## Crystals of space group I-4 that contain oxygen: elastic constant C33, lattice parameter a and maximum zone-centre phonon frequency without LO shift

Using PBE in CP2K 2026.2, elastic constant C33, lattice parameter a and maximum zone-centre phonon frequency without LO shift were calculated for 7 crystals of space group I-4 that contain oxygen, and the table gives the results.

```
crystal   C33 (GPa)  a (Å)  max. phonon at Γ, no LO shift (cm⁻¹)
BPO4            163  4.409                                  1072
YNbGe2O8        232  4.921                                   715
GaPO4            57  4.991                                  1007
YTi2NbO8        212  4.995                                   749
SiGeO4           66  5.000                                   946
ScPO4            31  5.727                                  1050
CsLiTeO4         36  6.107                                   707
```

At the top of the range, YNbGe2O8 reaches an elastic constant C33 of 232 GPa. At the bottom stands ScPO4 with 31 GPa. A tendency is clear: where the elastic constant C33 is higher, the lattice parameter a is mostly smaller. Compare YNbGe2O8 with BPO4: YNbGe2O8 has the higher elastic constant C33, 232 GPa against 163 GPa, and still its lattice parameter a (4.921 Å) is larger than that of BPO4 (4.409 Å).